The table lists the density of states near the Fermi level and Fermi velocity of 8 crystals of space group P4/mmm, calculated at the WC level with FLEUR. Structural relaxation preceded the present calculations and was carried out with PBEsol.

\begin{tabular}{lrr}
\hline
crystal & DOS within 0.2 eV of the Fermi level (states/eV per atom) & mean Fermi velocity (×10⁵ m/s) \\
\hline
LiPb & 0.3 & 13.39 \\
Al3Rh & 0.4 & 7.29 \\
CdPbSe2 & 0.2 & 6.62 \\
TiAlC2 & 0.5 & 4.27 \\
TaAl2Co & 0.7 & 3.65 \\
ZnNiPt2 & 1.0 & 3.37 \\
Ti2NiMo & 0.9 & 2.93 \\
Eu2TeS & 1.8 & 0.62 \\
\hline
\end{tabular}

The highest density of states near the Fermi level in the table, 1.8 states/eV per atom, belongs to Eu2TeS, and the lowest, 0.2 states/eV per atom, to CdPbSe2. The data indicate an inverse tendency: where the Fermi velocity is higher, the density of states near the Fermi level is mostly lower. One departure from the trend concerns LiPb and CdPbSe2: the Fermi velocity of LiPb is higher (13.39 ×10⁵ m/s versus 6.62 ×10⁵ m/s), yet its density of states near the Fermi level (0.3 states/eV per atom) is higher than that of CdPbSe2 (0.2 states/eV per atom).